The table below lists outward shift of the neighbours, defect formation energy and maximum shift of a host atom for 11 point defects in crystals that contain selenium, all calculated with PET-OMAD-S in UPET 0.3.1.

| crystal | crystal structure | defect | mean outward shift of neighbours (Å) | defect formation energy (eV) | max. shift of a host atom (Å) |
|---|---|---|---|---|---|
| Ta4GaSe8 | F-43m | Se vacancy (3-fold site), cell of 25 atoms | -0.09 | 3.499 | 0.109 |
| Cd2SeS | P3m1 | S vacancy, cell of 35 atoms | -0.33 | 2.762 | 0.876 |
| Zn4TeSeS2 | P3m1 | Zn-on-Te antisite (site 1 of 2), cell of 48 atoms | -0.18 | 2.418 | 0.370 |
| ZnCd2Te2Se | P3m1 | Zn vacancy, cell of 23 atoms | -0.18 | 2.183 | 0.414 |
| Cd3Te2Se | C2 | Te vacancy, cell of 23 atoms | -0.14 | 2.125 | 1.161 |
| MgPbTeSe | R3m | Te vacancy, cell of 27 atoms | -0.09 | 1.779 | 0.414 |
| Sb4Te5Se | – | Te vacancy (site 1 of 3), sheet, cell of 19 atoms | -0.06 | 1.379 | 0.231 |
| CdHgSeS | R3m | Hg-on-Cd antisite, cell of 28 atoms | 0.02 | 0.840 | 0.025 |
| Sb4Te3Se3 | C2/m | Te-on-Sb antisite (next to 2 Se and 4 Te), cell of 30 atoms | 0.02 | 0.614 | 0.093 |
| Pb6SeS5 | P-3m1 | Se-on-S antisite (site 2 of 3), cell of 36 atoms | 0.06 | 0.070 | 0.066 |
| Cd3HgSe4 | P-43m | Cd-on-Hg antisite, cell of 32 atoms | -0.02 | -0.753 | 0.017 |

For most of these crystals, a larger maximum shift of a host atom goes along with a smaller outward shift of the neighbours. Look at the Se-on-S antisite in Pb6SeS5 and the Cd-on-Hg antisite in Cd3HgSe4 to see that the rule is not strict: the Se-on-S antisite in Pb6SeS5 has a larger maximum shift of a host atom (0.066 Å against 0.017 Å), but a larger outward shift of the neighbours (0.06 Å against -0.02 Å). Of all entries, the Te vacancy in Cd3Te2Se has the largest maximum shift of a host atom, at 1.161 Å, and the Cd-on-Hg antisite in Cd3HgSe4 the smallest, at 0.017 Å. All defects here are neutral. Their energies refer to atoms exchanged with the pure elements.